Calculated values of outward shift of the neighbours and maximum shift of a host atom for gallium vacancies in crystals that contain nitrogen

Calculations with PBE in VASP yield the outward shift of the neighbours and maximum shift of a host atom for 7 gallium vacancies in crystals that contain nitrogen. These values make up the table.

```
crystal     crystal structure                                                                defect  mean outward shift of neighbours (Å)  max. shift of a host atom (Å)
GaN                 rock salt                                          Ga vacancy, cell of 31 atoms                                 0.138                          0.138
ScGaN2                   R-3m  Ga vacancy, +1% biaxial strain in the (0001) plane, cell of 27 atoms                                 0.156                          0.163
ScAl2Ga3N6                 Cm                            Ga vacancy (site 3 of 3), cell of 35 atoms                                 0.233                          0.246
AlGaIn2N4                P3m1                                          Ga vacancy, cell of 31 atoms                                 0.292                          0.354
Al2Ga2AsN3               P3m1                            Ga vacancy (next to 1 N), cell of 31 atoms                                 0.171                          0.360
Ga2InN3                  P3m1                            Ga vacancy (site 1 of 4), cell of 35 atoms                                 0.330                          0.362
AlGaPN                   P3m1                                          Ga vacancy, cell of 35 atoms                                 0.270                          0.453
```

Of all crystals in the table, the Ga vacancy in AlGaPN has the largest maximum shift of a host atom, at 0.453 Å. The smallest maximum shift of a host atom belongs to the Ga vacancy in GaN, at 0.138 Å. The maximum shift of a host atom broadly follows the outward shift of the neighbours. One exception is the Ga vacancy in ScAl2Ga3N6. Its outward shift of the neighbours of 0.233 Å exceeds the 0.171 Å of the Ga vacancy in Al2Ga2AsN3, but its maximum shift of a host atom (0.246 Å) is smaller than that of the Ga vacancy in Al2Ga2AsN3 (0.360 Å). A mean maximum shift of a host atom of 0.353 Å holds for the 4 crystals that contain aluminium. The rest have a mean of 0.221 Å.